# Films that contain arsenic: surface energy and band gap

For 11 films that contain arsenic, the surface energy and band gap given below were calculated with r2SCAN, using GPAW.

```
crystal,crystal structure,film,surface energy (J/m²),band gap (eV)
NbAs2(100),C2/m,8.1 Å,1.50,0.00
TaAs(100),I4_1md,6.9 Å,2.34,0.00
TaAsP(100),C2/m,4.0 Å,1.14,0.00
CuGeAsSe(11-20),R3m,7.9 Å,0.55,0.39
TaSiAs(100),P4/nmm,7.0 Å,2.03,0.00
AlGaInAs3(11-20),P3m1,4.1 Å,0.55,2.06
In2AsP(11-20),R3m,4.2 Å,0.52,1.97
TaNbAsP(010),Imm2,6.8 Å,2.57,0.00
BaPdAs(11-20),P-6m2,8.6 Å,0.84,0.00
ZnSnAs2(110),I-42d,6.2 Å,0.70,0.27
B3Sb2As(100),Imm2,5.4 Å,1.35,0.00
```

The surface energy is highest for TaNbAsP(010), at 2.57 J/m², and lowest for In2AsP(11-20), at 0.52 J/m². Crystals with a larger band gap generally have a lower surface energy. AlGaInAs3(11-20) departs from this tendency: its band gap is larger than that of In2AsP(11-20) (2.06 eV against 1.97 eV), yet its surface energy is higher (0.55 J/m² against 0.52 J/m²). For the 4 crystals that contain tantalum, the surface energy averages 2.02 J/m². The remaining crystals average 0.86 J/m².